Below are the band gap, ionisation energy and electron affinity of 7 films that contain oxygen. All values come from PBEsol+U calculations run in VASP 6.6.1. These results rest on structures relaxed earlier with PBE.

```
crystal       crystal structure    film  band gap (eV)  ionisation energy (eV)  electron affinity (eV)
TiSnO4(100)               I-4m2   5.8 Å          2.173                    6.42                     4.2
MgZnO2(110)              P4/mmm   6.4 Å          1.813                    5.17                     3.4
TiWO4(001)               P2_1/c   9.9 Å          0.290                    4.96                     4.7
TiSiO4(100)                Cmmm   9.4 Å          1.130                    7.56                     6.4
ZnSn2O5(001)               Cmcm  10.4 Å          0.726                    6.68                     6.0
TiO2(001)              I4_1/amd  12.1 Å          1.703                    6.16                     4.5
VAlO4(100)                I-4m2   5.5 Å          1.245                    7.36                     6.1
```

For electron affinity, the range runs from 3.4 eV for MgZnO2(110) up to 6.4 eV for TiSiO4(100). In general, the ionisation energy is higher where the electron affinity is larger, with some exceptions. For TiWO4(001) and TiSnO4(100), things go the other way: TiWO4(001) leads in electron affinity with 4.7 eV against 4.2 eV, but its ionisation energy is lower, at 4.96 eV compared with 6.42 eV.